This table holds Debye temperature, Poisson's ratio, longitudinal speed of sound and volume per atom for 11 crystals that contain phosphorus. The calculations used r2SCAN as implemented in VASP.

| crystal | structure | elastic Debye temperature (K) | Poisson's ratio | longitudinal speed of sound (km/s) | volume per atom (Å³) |
|---|---|---|---|---|---|
| In3SbP2 | P3m1 | 256 | 0.28 | 4.302 | 28.744 |
| KSnP | P6_3mc | 261 | 0.23 | 4.133 | 29.583 |
| In2AsP | P3m1 | 272 | 0.29 | 4.497 | 27.064 |
| In4SbP2N | Pmm2 | 275 | 0.30 | 4.471 | 24.662 |
| In2AsP | P4/mmm | 290 | 0.29 | 4.486 | 21.913 |
| Mg2Ge2SbAs2P | C2 | 296 | 0.29 | 4.854 | 25.456 |
| In2CdSnP4 | I-42m | 298 | 0.29 | 4.843 | 25.623 |
| AlIn2AsP2 | P3m1 | 331 | 0.28 | 5.227 | 24.733 |
| Al4SbAsP2 | P-42m | 425 | 0.26 | 6.407 | 23.135 |
| Al3SbP2 | P3m1 | 430 | 0.26 | 6.501 | 23.250 |
| AlP | zinc blende | 569 | 0.26 | 8.260 | 20.484 |

Crystals with a higher Debye temperature mostly have a smaller volume per atom. Compare In2CdSnP4 and In4SbP2N. In2CdSnP4 has a higher Debye temperature (298 K, against 275 K for In4SbP2N), but a larger volume per atom (25.623 Å³, against 24.662 Å³). Across the table, the volume per atom ranges from 20.484 Å³ for AlP to 29.583 Å³ for KSnP.